## Results on density, bulk modulus, transverse speed of sound and shear modulus for crystals that contain zinc

Calculations with CP2K 2026.2 at the rev-vdW-DF2 level have now been completed for 10 crystals that contain zinc, and the table gives their density, bulk modulus, transverse speed of sound and shear modulus.

| crystal | density (g/cm³) | bulk modulus (GPa) | transverse speed of sound (km/s) | shear modulus (GPa) |
|---|---|---|---|---|
| LuZn (CsCl type) | 9.6 | 69.4 | 1.988 | 38.0 |
| LaZn (CsCl type) | 6.4 | 49.1 | 2.021 | 26.0 |
| ZnTe (zinc blende) | 5.4 | 45.0 | 1.957 | 20.8 |
| ZnCd3Se3S (R3m) | 5.2 | 51.8 | 1.768 | 16.1 |
| ZnSe (zinc blende) | 5.1 | 58.9 | 2.248 | 25.7 |
| Sc2ZnPd (Heusler) | 6.0 | 98.0 | 2.571 | 39.6 |
| YZn (CsCl type) | 5.7 | 63.3 | 2.442 | 33.9 |
| ScZn (CsCl type) | 4.9 | 77.0 | 2.975 | 43.8 |
| Zn2SeS (P-4m2) | 4.6 | 65.2 | 2.491 | 28.7 |
| ZrZn (CsCl type) | 7.1 | 111.0 | 2.568 | 46.7 |

With some exceptions, the crystals whose transverse speed of sound is higher also show a higher shear modulus. The trend does not hold for ZnSe and LuZn. Although ZnSe has the higher transverse speed of sound (2.248 km/s against 1.988 km/s), its shear modulus is lower: 25.7 GPa against 38.0 GPa. Similar transverse speeds of sound do not mean similar shear moduli, as LuZn and ZnTe show with 1.988 km/s and 1.957 km/s against 38.0 GPa and 20.8 GPa.